# Crystals of space group Fm-3m that contain fluorine: band gap and lattice parameter a

Here we look at 6 crystals of space group Fm-3m that contain fluorine. Their band gap and lattice parameter a were calculated with vdW-DF-C09, using SIESTA 5.4.2, and are given in the table. The mean atomic mass column is simply worked out from each formula.

```
crystal,band gap (eV),mean atomic mass (u),a (Å)
CaSiF6,7.35,22.77,7.87
NaPF6,7.08,20.99,7.70
CsKMg2F6,6.70,33.46,8.23
CaSnF6,5.16,34.10,8.43
KNaZn2F6,3.86,30.68,8.07
Cs2MnTlF6,0.00,63.91,9.03
```

The order of the crystals by mean atomic mass is exactly the same as their order by lattice parameter a. The lattice parameter a ranges from 7.70 Å for NaPF6 up to 9.03 Å for Cs2MnTlF6.